**Calculated elastic constant C12, maximum zone-centre phonon frequency without LO shift and elastic constant C13 for crystals of two elements**

The table below lists the elastic constant C12, maximum zone-centre phonon frequency without LO shift and elastic constant C13 of 8 crystals of two elements, all calculated with SevenNet-0 in SevenNet.

| crystal | structure | C12 (GPa) | max. phonon at Γ, no LO shift (cm⁻¹) | C13 (GPa) |
|---|---|---|---|---|
| Sn3Bi | I-42d | 37.00 | 102.9 | 25.8 |
| In6Pt | P4/mmm | 45.29 | 125.6 | 45.3 |
| NbMo2 | CdI2 type | 215.20 | 154.8 | 195.3 |
| In2Pd | R3m | 77.26 | 162.9 | 78.4 |
| NiMo | P4/mmm | 170.98 | 219.4 | 211.3 |
| Al8Co | I4/mmm | 90.71 | 288.6 | 65.7 |
| Si9Sn | I-4 | 53.27 | 414.7 | 58.3 |
| CrBe12 | I4/mmm | 116.44 | 800.7 | 114.2 |

Of the crystals in the table, NiMo has the highest elastic constant C13, 211.3 GPa, and Sn3Bi has the lowest, 25.8 GPa. Crystals with a higher elastic constant C13 mostly have a higher elastic constant C12 as well, although this is a tendency rather than a strict rule. Compare In2Pd with Al8Co. Although In2Pd has the higher elastic constant C13 of the two (78.4 GPa against 65.7 GPa), its elastic constant C12 of 77.26 GPa is lower than the 90.71 GPa of Al8Co.